Table of change in volume per atom and distance to the site's neighbours for point defects in crystals that contain cobalt

This table gives calculated change in volume per atom and distance to the site's neighbours for 12 point defects in crystals that contain cobalt. The calculations used MACE-MPA-0 and were run in MACE 0.3.16.

```
crystal     crystal structure                      defect  change in volume (%)  mean distance to neighbours (Å)
TiCoSi                  P-62m                    16.7% Ru                   2.1                            2.670
Co2Ni2SiGe                 Pm                      25% Pt                   4.6                            2.647
CoNiB2                   Amm2                    16.7% Au                   4.7                            2.298
AlCoCu           half-Heusler  Pd-doped, cell of 24 atoms                   1.9                            2.512
CoCuSn2                 P-3m1                    16.7% Zn                   2.6                            2.713
FeCo                CsCl type  Al-doped, cell of 32 atoms                   0.6                            2.526
Co3IrSi4                   R3  Ga-doped, cell of 32 atoms                   0.7                            2.635
La2In8Co               P4/mmm                    6.25% Pb                   0.8                            3.393
CoNiSn4                P4/mmm  Ag-doped, cell of 24 atoms                   3.7                            2.858
Co                        fcc                    6.25% Ni                   0.1                            2.494
CoNiSi4                P4/mmm  Cu-doped, cell of 24 atoms                   1.2                            2.416
CoCu2SnS4               I-42m  Pb-doped, cell of 32 atoms                   4.5                            2.747
```

For the crystals listed, the change in volume per atom varies without any clear dependence on the distance to the site's neighbours. Taken as a group, the 4 crystals that contain nickel average 3.5 % in change in volume per atom. The others average 1.7 %. Although the distance to the site's neighbours of TiCoSi with 16.7% Ru (2.670 Å) is close to that of Co2Ni2SiGe with 25% Pt (2.647 Å), the two crystals differ markedly in change in volume per atom, with 2.1 % and 4.6 %.